For 19 crystals of space group P-3m1, the table gives density and volume per atom as calculated with PBE in VASP 6.6.1. The mean atomic mass needs no calculation beyond the formula.

| crystal | density (g/cm³) | mean atomic mass (u) | volume per atom (Å³) |
|---|---|---|---|
| SrW2 | 10.98 | 152 | 22.95 |
| Bi2Se5 | 5.97 | 116 | 32.28 |
| In | 6.92 | 115 | 27.56 |
| Hf3C2 | 12.52 | 112 | 14.84 |
| Sb3Se2 | 6.00 | 105 | 28.97 |
| Rh | 12.17 | 103 | 14.04 |
| Cs2ZnAs2 | 3.62 | 96 | 44.08 |
| Nb2Sn2S | 7.11 | 91 | 21.27 |
| Y | 4.45 | 89 | 33.18 |
| MgCd2Se3 | 5.90 | 81 | 22.81 |
| Mg3Sb2 | 3.97 | 63 | 26.49 |
| Ti2Ga3 | 5.59 | 61 | 18.11 |
| K2Ca3Cl | 1.31 | 39 | 49.47 |
| Ti2Si3 | 3.67 | 36 | 16.29 |
| Zn2C3 | 5.86 | 33 | 9.46 |
| Be2Co | 5.04 | 26 | 8.46 |
| VAl2N3 | 4.77 | 24 | 8.52 |
| MgBe2S3 | 2.71 | 23 | 14.13 |
| Be2B3 | 2.08 | 10 | 8.07 |

At 12.52 g/cm³, the density of Hf3C2 is the highest in the table. At 1.31 g/cm³, that of K2Ca3Cl is the lowest. A higher mean atomic mass tends to go with a higher density. Compare Cs2ZnAs2 with Zn2C3: mean atomic mass 96 u against 33 u, density 3.62 g/cm³ against 5.86 g/cm³. The mean atomic mass of Cs2ZnAs2 is higher, and still its density is lower. Although its atoms are heavier, Cs2ZnAs2 is less dense than Zn2C3, because they take up more room: 44.08 Å³ per atom against 9.46 Å³. Density is mean atomic mass over volume per atom, so the larger volume outweighs the extra mass. Bi2Se5 is a further exception: its mean atomic mass is higher than that of Rh (116 u against 103 u), yet its density is lower (5.97 g/cm³ against 12.17 g/cm³). Bi2Se5 has heavier atoms than Rh and is still less dense. Each atom of Bi2Se5 occupies 32.28 Å³, each atom of Rh only 14.04 Å³, and this difference in volume decides the density. The mean atomic mass hardly differs between Sb3Se2 (105 u) and Rh (103 u), while the density does (6.00 g/cm³ against 12.17 g/cm³).